Computed maximum gap near the Fermi level and maximum atomic spin moment of point defects in crystals that contain oxygen

Each row of the table is one of 6 point defects in crystals that contain oxygen. The columns hold maximum gap near the Fermi level and maximum atomic spin moment, and these were computed in GPAW with PBEsol+D3. These results rest on structures relaxed with r2SCAN, which is another method than the one used here.

| crystal | crystal structure | defect | max. gap near the Fermi level (eV) | max. spin moment of an atom (μB) |
|---|---|---|---|---|
| Ge3Sb2O9 | – | Al-doped, sheet, cell of 28 atoms | 3.76 | 0.16 |
| MgO | rock salt | H interstitial, cell of 33 atoms | 2.27 | 0.19 |
| Li2O | R-3m | 25% N, +2% biaxial strain in the (111) plane | 3.74 | 0.27 |
| ZnO | zinc blende | 3.7% N | 0.40 | 0.14 |
| Li3AlGa2O6 | C2/m | Li vacancy (site 2 of 2), cell of 35 atoms | 4.46 | 0.07 |
| GaHO2 | Pmn2_1 | Mg-doped, cell of 32 atoms | 3.36 | 0.14 |

Of all the crystals here, Li2O with 25% N has the largest maximum atomic spin moment, with 0.27 μB. The smallest maximum atomic spin moment is found for the Li vacancy in Li3AlGa2O6, with 0.07 μB. The maximum gap near the Fermi level and the maximum atomic spin moment show no clear relation in this table.